Crystals that contain aluminium, calculated longitudinal speed of sound, Debye temperature and minimum optical phonon frequency

This table holds calculated longitudinal speed of sound, Debye temperature and minimum optical phonon frequency of 13 crystals that contain aluminium. Method: PET-OMat-S, program: UPET 0.3.1.

```
crystal             longitudinal speed of sound (km/s)  elastic Debye temperature (K)  min. optical phonon at Γ (cm⁻¹)
Ti5Al3N8 (C2/m)                                  9.924                            915                              195
Al3BP2N2 (Pm)                                    9.106                            722                              150
ScAl2In2N5 (R3m)                                 6.839                            502                               59
AlTlAsP (Pmn2_1)                                 4.097                            248                               17
AlTlAsP (P3m1)                                   4.113                            251                               54
Al3RhIr2 (P4/mmm)                                5.508                            413                               90
AlCoCu (I4mm)                                    5.914                            454                              197
BeAl2SiAs4 (I-42m)                               5.931                            418                              108
Al3In2Sb3As2 (Cm)                                4.237                            254                               39
Al5Co4Ru (P4/mmm)                                6.987                            580                               96
Al2CoCu (Cmme)                                   6.446                            512                              108
HfTaAlN3 (P3m1)                                  6.095                            501                              115
Y4AlGa3N8 (P3m1)                                 6.078                            406                               32
```

- The minimum optical phonon frequency is highest for AlCoCu, at 197 cm⁻¹, and lowest for AlTlAsP (Pmn2_1), at 17 cm⁻¹.
- Crystals with a higher minimum optical phonon frequency mostly have a higher Debye temperature as well.
- Compare AlCoCu and Al5Co4Ru: the minimum optical phonon frequency is higher for AlCoCu (197 cm⁻¹, against 96 cm⁻¹), but the Debye temperature is lower (454 K, against 580 K).
- Split by whether they contain arsenic, the crystals give mean minimum optical phonon frequency values of 54 cm⁻¹ (4 crystals) and 116 cm⁻¹ (the rest).

These results say nothing about whether every listed crystal can be made, and some have never existed outside of paper.